**On the density of states near the Fermi level, change in volume per atom and distance to the site's neighbours of point defects in crystals that contain zirconium**

Calculations with Quantum ESPRESSO at the PBEsol level furnish the density of states near the Fermi level, change in volume per atom and distance to the site's neighbours of the 9 point defects in crystals that contain zirconium collected in the following table.

```
crystal,crystal structure,defect,DOS within 0.4 eV of the Fermi level (states/eV per atom),change in volume (%),mean distance to neighbours (Å)
ZrHfN2,P-3m1,16.7% Ta,0.329,-0.766,2.2081
Zr2Al4C5,R-3m,8.33% Cd,0.189,1.919,2.2616
ZrNbN2,Pmma,12.5% O,0.361,0.156,2.2659
Zr5HfN6,C2/m,16.7% C,0.293,1.398,2.2745
ZrN,rock salt,6.25% B,0.315,1.187,2.2952
ZrMo2,cubic Laves,6.25% W,0.617,-0.015,2.6708
Zr2Fe,I4/mcm,12.5% Mn,1.113,0.125,2.7094
Zr2NiAs2,P6_3/mmc,25% Sc,0.307,0.228,2.8278
Zr2InC,P6_3/mmc,"12.5% Mg, −3% biaxial strain in the (0001) plane",0.464,0.560,3.2043
```

Of the crystals in the table, Zr2Al4C5 with 8.33% Cd has the largest change in volume per atom, at 1.919 %, and ZrHfN2 with 16.7% Ta the smallest, at -0.766 %. There is a general tendency for the change in volume per atom to be smaller in those crystals whose density of states near the Fermi level is higher. The tendency does not hold for Zr2Fe with 12.5% Mn and ZrHfN2 with 16.7% Ta. Although the density of states near the Fermi level of Zr2Fe with 12.5% Mn is higher (1.113 states/eV per atom as against 0.329 states/eV per atom), its change in volume per atom of 0.125 % is larger than the -0.766 % of ZrHfN2 with 16.7% Ta.